# The density and minimum direct gap of crystals of three elements

In the following table I have gathered the density and minimum direct gap of 9 crystals of three elements, which were obtained from optB88-vdW calculations carried out in CP2K.

| crystal | structure | density (g/cm³) | minimum direct gap (eV) |
|---|---|---|---|
| Ge2TeSe | R-3m | 5.6 | 0.34 |
| MgCdS2 | I-42d | 3.4 | 1.94 |
| SnAsF | P3m1 | 5.2 | 0.83 |
| RbLaS2 | R-3m | 3.9 | 2.67 |
| ScGaN2 | P3m1 | 4.5 | 2.11 |
| CsSnCl3 | cubic perovskite | 3.4 | 1.00 |
| SrCN2 | R-3m | 3.0 | 4.02 |
| WTeS | P6_3mc | 8.6 | 1.41 |
| NaHF2 | R-3m | 2.1 | 7.01 |

- The two ends of the range of minimum direct gap are NaHF2, with the largest minimum direct gap of 7.01 eV, and Ge2TeSe, with the smallest minimum direct gap of 0.34 eV.
- In most cases, the crystals with a higher density are the ones whose minimum direct gap is smaller, so the two properties tend to change in opposite directions.
- An example that breaks the trend is ScGaN2, whose density of 4.5 g/cm³ is higher than the 3.4 g/cm³ of CsSnCl3, but whose minimum direct gap of 2.11 eV is larger than the 1.00 eV of CsSnCl3.